Calculated density, band gap and volume per atom of crystals of space group P3_121

The values in the table were not taken from experiment but calculated with PBE+D3(BJ) in CP2K: they gave the density, band gap and volume per atom of 6 crystals of space group P3_121. The mean atomic mass in the table was not a result of the calculations but followed directly from the formula.

| crystal | mean atomic mass (u) | density (g/cm³) | band gap (eV) | volume per atom (Å³) |
|---|---|---|---|---|
| SnO2 | 50.2 | 5.08 | 1.67 | 16.415 |
| SeS3 | 43.8 | 3.09 | 0.92 | 23.520 |
| S | 32.1 | 2.30 | 1.61 | 23.172 |
| GeO2 | 34.9 | 4.22 | 3.32 | 13.715 |
| Te | 127.6 | 6.48 | 0.00 | 32.682 |
| CdTe | 120.0 | 6.58 | 0.50 | 30.284 |

In this set, the volume per atom ranged from 13.715 Å³ for GeO2 to 32.682 Å³ for Te. The order by band gap was the exact reverse of the order by volume per atom, with no exception.